VASP was used with r2SCAN+D3(BJ) to calculate the distance to the site's neighbours and maximum gap near the Fermi level of the 9 point defects in crystals that contain nitrogen tabulated below.

| crystal | crystal structure | defect | mean distance to neighbours (Å) | max. gap near the Fermi level (eV) |
|---|---|---|---|---|
| H6C6Br3N | P2_1/m | I-doped, cell of 32 atoms | 2.10 | 3.706 |
| HfIN | R-3m | Y-doped, cell of 24 atoms | 2.32 | 1.389 |
| CuSeCN | R3m | As-doped, cell of 32 atoms | 1.87 | 1.926 |
| Si3N4 | P6_3/m | S-doped, cell of 42 atoms | 2.16 | 3.689 |
| BN | wurtzite | S-doped, cell of 36 atoms | 1.79 | 4.636 |
| Al2PN | R3m | Si-doped, cell of 28 atoms | 2.37 | 0.459 |
| AlB2PN2 | Cm | 12.5% O | 1.43 | 0.885 |
| ZrNCl | R-3m | Br-doped, cell of 24 atoms | 3.04 | 2.019 |
| AgNO2 | Imm2 | Hg-doped, cell of 32 atoms | 2.51 | 0.948 |

Sorting by distance to the site's neighbours does not bring the values of maximum gap near the Fermi level into any recognisable order.